**Computed formation energy and lattice parameter a for crystals of space group I-4m2 that contain tellurium**

The following 7 crystals of space group I-4m2 that contain tellurium are shown with formation energy and lattice parameter a. The calculations used PBE and were run in the unnamed code. The mean atomic mass comes from the chemical formula, not from the calculations.

| crystal | mean atomic mass (u) | formation energy (eV/atom) | a (Å) |
|---|---|---|---|
| Ga2PbTe4 | 122.44 | -0.08 | 6.166 |
| PbSb2Te4 | 137.30 | -0.09 | 6.276 |
| GeBi2Te2S2 | 115.70 | -0.08 | 6.019 |
| SnBi2Te4 | 149.58 | -0.14 | 6.335 |
| GeSb2Te2S2 | 90.78 | 0.00 | 5.904 |
| GeAs2Te2S2 | 77.40 | 0.14 | 5.670 |
| In2GeTe2S2 | 88.80 | -0.17 | 5.979 |

A higher mean atomic mass goes with a larger lattice parameter a in most cases here. This does not hold for GeSb2Te2S2 and In2GeTe2S2. GeSb2Te2S2 has the higher mean atomic mass of the two, 90.78 u against 88.80 u. Its lattice parameter a of 5.904 Å is smaller than the 5.979 Å of In2GeTe2S2.

Crystals that contain sulfur, 4 of them, have a mean lattice parameter a of 5.893 Å. The remaining ones have a mean of 6.259 Å. Going down the group in GeAs2Te2S2 5.670 Å, GeSb2Te2S2 5.904 Å, GeBi2Te2S2 6.019 Å, the lattice parameter a rises at each step. At 6.335 Å, the lattice parameter a of SnBi2Te4 is the largest here. The lattice parameter a of GeAs2Te2S2, 5.670 Å, is the smallest.